**Comparison of crystals of space group P-3m1 that contain oxygen by minimum direct gap and effective electron mass**

All values below come from PBE+D3(BJ) calculations in VASP 6.6.1 and give the minimum direct gap and effective electron mass of 9 crystals of space group P-3m1 that contain oxygen.

| crystal | minimum direct gap (eV) | electron mass (mₑ) |
|---|---|---|
| HfZnAl2O6 | 1.206 | 1.564 |
| ZrV2H2O6 | 2.774 | 1.499 |
| NiO2 | 1.018 | 0.810 |
| HfSb2H2O6 | 2.879 | 0.532 |
| MgAl2SiO6 | 1.413 | 0.467 |
| ZnAl2SiO6 | 0.562 | 0.432 |
| Al2CdSiO6 | 0.406 | 0.394 |
| Mg4H2O5 | 4.471 | 0.394 |
| HfGa2CdO6 | 1.169 | 0.296 |

The largest effective electron mass belongs to HfZnAl2O6 (1.564 mₑ), the smallest to HfGa2CdO6 (0.296 mₑ). Knowing the minimum direct gap of a crystal here says little about its effective electron mass.